Exercise: band gap and ionisation energy of films that contain phosphorus

This exercise uses calculated data for 10 films that contain phosphorus. The table gives band gap and ionisation energy, obtained with r2SCAN in VASP. All crystal structures had been optimized with PBEsol before the calculations.

```
crystal          crystal structure                    film  band gap (eV)  ionisation energy (eV)
In3SbAsP(010)                 Imm2                   6.5 Å           0.35                     4.9
Al3As2P(100)                 I-4m2                   5.9 Å           0.55                     5.7
Ga4InP5(11-20)                 R3m                   5.9 Å           0.66                     5.6
LiZn2CuP2(110)                   –  8 Å, Cu at the surface           0.95                     4.7
Cs2TiPCl(11-20)              P-6m2                   4.3 Å           1.03                     2.9
Al2InP3(010)                  Imm2                  17.8 Å           1.30                     5.8
Mg3P2(11-20)                 P-3m1                  10.3 Å           1.31                     4.5
InP(10-10)                wurtzite                  14.4 Å           1.36                     5.3
GaInSbP(11-20)                P3m1                   4.2 Å           1.61                     5.5
Al2AsP(11-20)                  R3m                   3.9 Å           2.41                     6.1
```

- Of all the crystals, Al2AsP(11-20) has the largest band gap, with 2.41 eV. At the other end stands In3SbAsP(010), with 0.35 eV.
- Sorting by the band gap does not put the ionisation energy in any clear order. The two quantities appear unrelated here.
- Take Al2InP3(010) (band gap 1.30 eV) and Mg3P2(11-20) (band gap 1.31 eV). These values are close. The ionisation energies, 5.8 eV and 4.5 eV, are not.